### Debye temperature, shear modulus, longitudinal speed of sound and mean nearest-neighbour distance, crystals of four elements

For 18 crystals of four elements, Debye temperature, shear modulus, longitudinal speed of sound and mean nearest-neighbour distance as calculated with MACE-MPA-0 using MACE.

```
crystal      structure  elastic Debye temperature (K)  shear modulus (GPa)  longitudinal speed of sound (km/s)  mean nearest-neighbour distance (Å)
Co2NiPtSi4          Pm                         462.61                   83                                 6.1                                 2.30
TaNb2WC4        P4/mmm                         591.83                  177                                 7.4                                 2.23
HfTaWC3           Imm2                         551.91                  199                                 6.6                                 2.23
Sr3Ti2SnO9       P-3m1                         596.27                   96                                 7.3                                 2.14
Ti4Nb2CN5        P-3m1                         819.21                  182                                 9.1                                 2.15
SrTiNiAs2        I-4m2                         276.56                   29                                 4.4                                 2.65
KLaGeO4         P4/nmm                         439.01                   54                                 5.7                                 2.13
Na10In2Se7S         Pm                         189.59                    9                                 3.2                                 2.75
MnCoNi5Pd         Pmm2                         463.25                   91                                 5.8                                 2.52
B6As2PN3          P31m                         724.20                   89                                 8.7                                 1.71
CoNi2Si4Ge2       Imm2                         404.15                   48                                 6.1                                 2.36
Co3Ni3CuPt       P-4m2                         451.10                  103                                 5.6                                 2.52
Co2NiRuSi8      P4/mmm                         419.49                   45                                 6.8                                 2.33
ZnCuGe2O6           R3                         538.86                   75                                 6.8                                 1.92
CsLiTa2O6        Fm-3m                         534.90                  110                                 6.6                                 2.20
Sr2ZrHfO6         C2/m                         497.30                   84                                 6.5                                 2.18
AlInB2N4         P-4m2                         746.15                  110                                 8.6                                 1.74
AlFeBi2O6       P4/mmm                         468.99                   89                                 5.4                                 2.07
```

Mean nearest-neighbour distance is largest for Na10In2Se7S (2.75 Å) and smallest for B6As2PN3 (1.71 Å). Mostly, a crystal with a higher Debye temperature has a smaller mean nearest-neighbour distance. An exception is TaNb2WC4: its Debye temperature is higher than that of KLaGeO4 (591.83 K against 439.01 K), yet its mean nearest-neighbour distance is larger (2.23 Å against 2.13 Å).